Survey of formation energy, maximum zone-centre phonon frequency without LO shift and minimum optical phonon frequency in crystals that contain arsenic

Using MACE with MACE-MPA-0, we computed the formation energy, maximum zone-centre phonon frequency without LO shift and minimum optical phonon frequency for a set of 15 crystals that contain arsenic, listed in the table that follows.

```json
[
  {"crystal": "Sc2Ru2AsP", "structure": "P-6", "formation energy (eV/atom)": -1.034, "max. phonon at Γ, no LO shift (cm⁻¹)": 286, "min. optical phonon at Γ (cm⁻¹)": -52},
  {"crystal": "Zr2Ru2AsP", "structure": "P-6", "formation energy (eV/atom)": -0.976, "max. phonon at Γ, no LO shift (cm⁻¹)": 318, "min. optical phonon at Γ (cm⁻¹)": 78},
  {"crystal": "Al4In2As5P", "structure": "Cm", "formation energy (eV/atom)": -0.400, "max. phonon at Γ, no LO shift (cm⁻¹)": 398, "min. optical phonon at Γ (cm⁻¹)": 53},
  {"crystal": "Al3SbAsP", "structure": "Cm", "formation energy (eV/atom)": -0.400, "max. phonon at Γ, no LO shift (cm⁻¹)": 391, "min. optical phonon at Γ (cm⁻¹)": 84},
  {"crystal": "Al3SbAs2", "structure": "P3m1", "formation energy (eV/atom)": -0.349, "max. phonon at Γ, no LO shift (cm⁻¹)": 347, "min. optical phonon at Γ (cm⁻¹)": 55},
  {"crystal": "NaLiFe2As2", "structure": "P4mm", "formation energy (eV/atom)": -0.344, "max. phonon at Γ, no LO shift (cm⁻¹)": 249, "min. optical phonon at Γ (cm⁻¹)": 94},
  {"crystal": "TaNb3Sb2As2", "structure": "Cm", "formation energy (eV/atom)": -0.339, "max. phonon at Γ, no LO shift (cm⁻¹)": 252, "min. optical phonon at Γ (cm⁻¹)": 88},
  {"crystal": "Ga7InAs8", "structure": "Pm", "formation energy (eV/atom)": -0.330, "max. phonon at Γ, no LO shift (cm⁻¹)": 247, "min. optical phonon at Γ (cm⁻¹)": 51},
  {"crystal": "AlGa2SbAs2", "structure": "I-4m2", "formation energy (eV/atom)": -0.313, "max. phonon at Γ, no LO shift (cm⁻¹)": 327, "min. optical phonon at Γ (cm⁻¹)": 64},
  {"crystal": "GaCuPtAs", "structure": "P3m1", "formation energy (eV/atom)": -0.279, "max. phonon at Γ, no LO shift (cm⁻¹)": 210, "min. optical phonon at Γ (cm⁻¹)": 67},
  {"crystal": "GaIn5As5P", "structure": "Cm", "formation energy (eV/atom)": -0.259, "max. phonon at Γ, no LO shift (cm⁻¹)": 302, "min. optical phonon at Γ (cm⁻¹)": 47},
  {"crystal": "Ga2SbAs", "structure": "P-4m2", "formation energy (eV/atom)": -0.232, "max. phonon at Γ, no LO shift (cm⁻¹)": 226, "min. optical phonon at Γ (cm⁻¹)": 64},
  {"crystal": "In4SbAsP2", "structure": "Cm", "formation energy (eV/atom)": -0.177, "max. phonon at Γ, no LO shift (cm⁻¹)": 292, "min. optical phonon at Γ (cm⁻¹)": 45},
  {"crystal": "AlSbAsP", "structure": "Cm", "formation energy (eV/atom)": -0.097, "max. phonon at Γ, no LO shift (cm⁻¹)": 385, "min. optical phonon at Γ (cm⁻¹)": 18},
  {"crystal": "AlGaB2As4", "structure": "P-42m", "formation energy (eV/atom)": -0.015, "max. phonon at Γ, no LO shift (cm⁻¹)": 401, "min. optical phonon at Γ (cm⁻¹)": 89}
]
```

Among these crystals, AlGaB2As4 has the highest formation energy, at -0.015 eV/atom, while Sc2Ru2AsP has the lowest formation energy, at -1.034 eV/atom. Sorting by formation energy leaves the minimum optical phonon frequency without a clear pattern.

If a phonon frequency in this table is negative, read it as imaginary. In that case the structure is not stable as it stands.